### Computed values of change in volume per atom and substitution energy for phosphorus-doped crystals

This table records the change in volume per atom and substitution energy calculated for 19 phosphorus-doped crystals. MACE was used with MACE-MPA-0+D3(BJ) throughout.

| crystal | crystal structure | defect | change in volume (%) | substitution energy (eV) |
|---|---|---|---|---|
| WMoTe2S2 | P3m1 | P-doped, cell of 24 atoms | -2.2 | -0.4 |
| As2Te3 | C2/m | P-doped, cell of 30 atoms | -2.1 | 0.8 |
| PtS2 | CdI2 type | P-doped, −0.8% biaxial strain in the (0001) plane, cell of 27 atoms | -1.9 | 0.3 |
| SbSeI | Pnma | P-doped, cell of 24 atoms | -1.1 | 1.3 |
| SiGe5 | P3m1 | P-doped, cell of 24 atoms | -0.7 | 0.0 |
| Ga4Te3Se | P-3m1 | P-doped, cell of 48 atoms | -0.7 | 0.5 |
| Mo4Se7S | P3m1 | P-doped, cell of 36 atoms | -0.7 | 1.1 |
| WSe2 | P6_3/mmc | P-doped, cell of 24 atoms | -0.6 | 0.9 |
| WMoSe2S2 | P-6m2 | P-doped, cell of 24 atoms | -0.5 | 1.5 |
| MoSeS | Cm | P-doped, cell of 24 atoms | -0.5 | 1.7 |
| Mg3SeS2 | P-3m1 | P-doped, cell of 24 atoms | -0.5 | 2.0 |
| Ga3InTeSe3 | P3m1 | P-doped, cell of 32 atoms | -0.3 | 1.4 |
| Mo4Se3S5 | P3m1 | P-doped, cell of 36 atoms | -0.3 | 1.6 |
| Ga4TeSe3 | P3m1 | P-doped, cell of 32 atoms | -0.1 | 1.1 |
| ZnCdSeS | Pmm2 | P-doped, cell of 32 atoms | 0.1 | 1.6 |
| Si5SnC6 | P3m1 | P-doped, cell of 48 atoms | 2.0 | 1.7 |
| MgTiO3 | C2/m | P-doped, cell of 30 atoms | 2.3 | 6.8 |
| Ga2InN3 | R3 | P-doped, cell of 24 atoms | 4.9 | 1.2 |
| SnO2 | Pbcn | P-doped, cell of 24 atoms | 6.6 | 6.0 |

In most cases, a larger change in volume per atom went with a higher substitution energy. P-doped Ga2InN3 and P-doped Mg3SeS2 went against this. With a change in volume per atom of 4.9 %, P-doped Ga2InN3 exceeded P-doped Mg3SeS2, at -0.5 %, yet the substitution energy of P-doped Ga2InN3 was 1.2 eV and thus lower than the 2.0 eV of P-doped Mg3SeS2.